# The work function and density of states near the Fermi level of films that contain zirconium

For this report I calculated the work function and density of states near the Fermi level of 11 films that contain zirconium, using PBE in CP2K, and the results are gathered in the table below. All structures had first been relaxed with PBEsol, and these relaxed structures were then used for the calculations.

\begin{tabular}{lrrrr}
\hline
crystal & crystal structure & film & work function (eV) & DOS within 0.2 eV of the Fermi level (states/eV per atom) \\
\hline
Zr2TaC3(001) & I4/mmm & 13.8 Å & 3.4 & 0.185 \\
Zr2HfN3(001) & I4/mmm & 6.8 Å & 2.1 & 0.305 \\
Zr3CN2(001) & Immm & 4.9 Å & 2.7 & 0.320 \\
Zr2CN(10-10) & R-3m & 3.8 Å & 2.5 & 0.367 \\
Zr3Hf2N5(010) & Immm & 9.1 Å & 2.1 & 0.381 \\
ZrCuSiAs(100) & P4/nmm & 9.1 Å & 4.6 & 0.401 \\
ZrTiSi4(001) & – & 8 Å, Zr at the surface & 3.6 & 0.576 \\
ZrRuP(10-10) & P-62m & 22.2 Å & 3.6 & 0.628 \\
ZrAl3(100) & I4/mmm & 4.0 Å & 4.1 & 0.685 \\
ZrTiSi2(100) & Pmn2\_1 & 3.7 Å & 4.1 & 0.727 \\
Zr2Ni(101) & I4/mcm & 6.0 Å & 3.6 & 1.189 \\
\hline
\end{tabular}

Zr2Ni(101) comes out with the highest density of states near the Fermi level in the table, 1.189 states/eV per atom, whilst Zr2TaC3(001) has the lowest density of states near the Fermi level, 0.185 states/eV per atom. The data suggest that the density of states near the Fermi level tends to increase with the work function, even if not every crystal follows this. ZrCuSiAs(100) and Zr2Ni(101) are a case where the tendency fails, since ZrCuSiAs(100) has the larger work function (4.6 eV compared with 3.6 eV) but a density of states near the Fermi level that is lower (0.401 states/eV per atom compared with 1.189 states/eV per atom). The 3 crystals that contain carbon have a mean density of states near the Fermi level of 0.291 states/eV per atom, whereas the others have a mean of 0.612 states/eV per atom.